**Computed maximum gap near the Fermi level and maximum shift of a host atom for hydrogen interstitials**

For 8 hydrogen interstitials, the table reports the maximum gap near the Fermi level and maximum shift of a host atom as calculated with r2SCAN+rVV10 in the unnamed code.

| crystal | crystal structure | defect | max. gap near the Fermi level (eV) | max. shift of a host atom (Å) |
|---|---|---|---|---|
| ScInSiGeO7 | P1 | H interstitial, cell of 34 atoms | 3.67 | 0.748 |
| BN | R3m | H interstitial, cell of 65 atoms | 3.62 | 0.437 |
| Cd2SiGeO6 | R3 | H interstitial, cell of 41 atoms | 2.61 | 0.726 |
| Al4In3As7 | R3m | H interstitial, cell of 43 atoms | 1.23 | 0.562 |
| MoTeS | Cm | H interstitial, cell of 28 atoms | 0.92 | 0.058 |
| GeSb2Te2Se2 | R3m | H interstitial, cell of 29 atoms | 0.53 | 0.511 |
| Mo4Se7S | P3m1 | H interstitial, cell of 37 atoms | 0.39 | 0.051 |
| CrCuS2 | R3m | H interstitial, cell of 29 atoms | 0.21 | 0.393 |

The maximum gap near the Fermi level and the maximum shift of a host atom mostly rise together: a larger maximum gap near the Fermi level usually comes with a larger maximum shift of a host atom. One exception involves the H interstitial in BN and the H interstitial in Al4In3As7. The maximum gap near the Fermi level of the H interstitial in BN (3.62 eV) exceeds that of the H interstitial in Al4In3As7 (1.23 eV), while its maximum shift of a host atom (0.437 Å) is smaller than that of the H interstitial in Al4In3As7 (0.562 Å). The table places the H interstitial in ScInSiGeO7 at the top in maximum gap near the Fermi level with 3.67 eV and the H interstitial in CrCuS2 at the bottom with 0.21 eV.